Results for crystals of space group P-3m1: densities of states near the Fermi level

For 7 crystals of space group P-3m1, densities of states near the Fermi level were calculated with optB88-vdW using SIESTA. The results are given below. Atomic positions and cell parameters were taken from a preceding r2SCAN relaxation. The column for mean atomic mass is derived from the composition alone.

```
crystal     DOS within 0.2 eV of the Fermi level (states/eV per atom)  mean atomic mass (u)
HfTi2CN2                                                        0.327                  52.4
Al3NiRh2                                                        0.604                  57.6
Ti3NiRh2                                                        1.252                  68.0
NiRh2Ge3                                                        0.534                  80.4
Ta2NbC3                                                         0.329                  81.8
CuAuPd2Sn2                                                      0.275                 118.5
Ti4W5                                                           1.267                 123.4
```

In this set of crystals, mean atomic mass shows no clear dependence on density of states near the Fermi level. Density of states near the Fermi level ranges from 0.275 states/eV per atom for CuAuPd2Sn2 to 1.267 states/eV per atom for Ti4W5. The density of states near the Fermi level is almost equal for Ti3NiRh2 (1.252 states/eV per atom) and Ti4W5 (1.267 states/eV per atom). The mean atomic mass, however, differs clearly: 68.0 u against 123.4 u.